# Crystals of space group I-4m2, calculated density and volume per atom

For 8 crystals of space group I-4m2, the density and volume per atom were calculated with PBE in the unnamed code and are given in the table. No calculation lies behind the mean atomic mass. The formula fixes it.

| crystal | density (g/cm³) | mean atomic mass (u) | volume per atom (Å³) |
|---|---|---|---|
| In3Sb2As | 5.4 | 110 | 34.2 |
| ZnSe | 5.1 | 72 | 23.5 |
| AlGa2N3 | 5.1 | 35 | 11.4 |
| Ga5As3P2 | 4.7 | 64 | 22.5 |
| AlGa2As3 | 4.6 | 65 | 23.6 |
| GaP | 4.0 | 50 | 20.9 |
| AlGa2P3 | 3.4 | 43 | 20.9 |
| C | 3.1 | 12 | 6.5 |

Crystals with a higher mean atomic mass mostly have a higher density as well. An exception: AlGa2As3, with mean atomic mass 65 u, has a density of 4.6 g/cm³, while AlGa2N3, with mean atomic mass 35 u, has 5.1 g/cm³. So AlGa2As3 has the higher mean atomic mass, but its density is lower. The volume per atom of AlGa2As3 is 23.6 Å³, that of AlGa2N3 only 11.4 Å³. This outweighs the heavier atoms of AlGa2As3, which is therefore the less dense crystal. The series AlGa2N3 5.1 g/cm³, AlGa2P3 3.4 g/cm³, AlGa2As3 4.6 g/cm³ changes one element down a group, but the density does not move consistently. Density ranges from 3.1 g/cm³ for C to 5.4 g/cm³ for In3Sb2As. Calculations with PBE usually overestimate volumes slightly. The densities are therefore slightly too low.